The Young's modulus, volume per atom and bulk modulus shown here were obtained from PET-OMat-S calculations in UPET 0.3.1 for 10 crystals that contain gold.

```
crystal                Young's modulus (GPa)  volume per atom (Å³)  bulk modulus (GPa)
Mn2AuSi (P4/mmm)                        98.1                13.446               119.3
BeAu (R-3m)                             37.0                13.705               132.0
AuAsO2 (R-3m)                           62.4                14.887               104.1
LiTlCuAu (F-43m)                        47.4                16.849                65.0
YCo2Au2As2 (Pm)                         66.2                17.217                99.5
AgAu (P4/mmm)                           60.9                17.803               109.3
AlGaAu (half-Heusler)                   39.4                19.033                84.0
LuScGaAu (F-43m)                        75.6                20.837                84.2
NaAuSe (P4/nmm)                         25.4                22.043                36.5
CsKAu2 (P4/mmm)                         15.8                36.588                12.4
```

The volume per atom ranged from 13.446 Å³ for Mn2AuSi to 36.588 Å³ for CsKAu2. Crystals with a larger volume per atom tended to have a lower bulk modulus. An exception to this was AgAu: its volume per atom (17.803 Å³) was larger than that of LiTlCuAu (16.849 Å³), but its bulk modulus (109.3 GPa) was higher than that of LiTlCuAu (65.0 GPa).